For 6 point defects in crystals that contain tin, maximum gap near the Fermi level and maximum atomic spin moment were calculated with PBE+D3(BJ) in CP2K 2026.2 and are given in the table. These calculations used structures relaxed previously with PBE.

```
crystal     crystal structure                                                              defect  max. gap near the Fermi level (eV)  max. spin moment of an atom (μB)
SnS2                        –                                   As-doped, sheet, cell of 36 atoms                                1.03                             0.471
Cs2SnI3Br3               Fmm2                                                             16.7% S                                2.07                             0.590
Mg4Si3SnN8                 C2                          Mg vacancy (site 3 of 3), cell of 31 atoms                                1.86                             0.493
GeSnO4                   Cmmm                                    F interstitial, cell of 25 atoms                                0.90                             0.758
SnO2                        –                                                     14.3% In, sheet                                2.43                             0.160
CdSnF6                    R-3  Sb-doped, +3% biaxial strain in the (0001) plane, cell of 32 atoms                                2.67                             0.610
```

Sorting by maximum gap near the Fermi level gave no clear order in maximum atomic spin moment. Of the crystals listed, Sb-doped CdSnF6 had the largest maximum gap near the Fermi level, 2.67 eV, and the F interstitial in GeSnO4 the smallest maximum gap near the Fermi level, 0.90 eV.